For 11 crystals that contain tin, the maximum zone-centre phonon frequency without LO shift and density were calculated with PBEsol, using VASP, and are summarised in the table.

| crystal | structure | max. phonon at Γ, no LO shift (cm⁻¹) | density (g/cm³) |
|---|---|---|---|
| GaSnPbH | P3m1 | 1269.3 | 8.0 |
| Ba3SnO | Pm-3m | 164.6 | 5.8 |
| SnO2 | Cc | 836.7 | 3.8 |
| SiSnS4 | I-4 | 524.2 | 3.1 |
| InCuSn2 | P4/mmm | 136.1 | 7.8 |
| Si2Ge3Sn | I-4m2 | 380.9 | 4.6 |
| ZnSnN2 | R-3m | 547.1 | 7.9 |
| Si4Ge5Sn | I-4m2 | 393.9 | 4.4 |
| ZrHf2SnO8 | I-42m | 698.7 | 8.7 |
| BaSrSn | half-Heusler | 98.0 | 4.3 |
| ZrSnS4 | Imma | 327.1 | 4.1 |

No clear relation between the maximum zone-centre phonon frequency without LO shift and the density is found in this table. A mean density of 4.0 g/cm³ is obtained for the 3 crystals that contain silicon, compared with 6.3 g/cm³ for the rest.